We calculated the surface energy and mean nearest-neighbour distance of 14 films with (100) faces that contain phosphorus with PET-OMat-S in UPET, and the table collects the results.

| crystal | crystal structure | film | surface energy (J/m²) | mean nearest-neighbour distance (Å) |
|---|---|---|---|---|
| In3SbP2(100) | I-4m2 | 4.3 Å | 0.373 | 2.57 |
| CeIr2P2(100) | P4/nmm | 6.2 Å | 1.188 | 2.49 |
| GaIn2P3(100) | I-4m2 | 6.1 Å | 0.652 | 2.48 |
| Ga3In2As4P(100) | I-4m2 | 4.1 Å | 0.424 | 2.46 |
| Al2InAs2P(100) | Imm2 | 6.1 Å | 0.687 | 2.46 |
| AlGa2As2P(100) | I-4m2 | 5.9 Å | 0.697 | 2.42 |
| In2CuPS2(100) | I-4m2 | 8.0 Å | 0.462 | 2.41 |
| TaVP2(100) | Imm2 | 8.1 Å | 2.560 | 2.40 |
| SrZnPF(100) | P4/nmm | 6.1 Å | 0.719 | 2.39 |
| Al3In2AsP4(100) | Imm2 | 4.0 Å | 0.571 | 2.37 |
| LiNiP(100) | P4/nmm | 7.5 Å | 0.894 | 2.31 |
| KLi2PS4(100) | I-42m | 9.8 Å | 0.246 | 2.30 |
| ZrCoP2(100) | P4/nmm | 3.6 Å | 1.472 | 2.30 |
| GaPSe4(100) | I-4 | 12.0 Å | 0.246 | 2.26 |

The mean nearest-neighbour distance hardly separates TaVP2(100) from SrZnPF(100) (2.40 Å and 2.39 Å), while the surface energy does: 2.560 J/m² for TaVP2(100), 0.719 J/m² for SrZnPF(100). The surface energy does not follow the mean nearest-neighbour distance in any clear way here.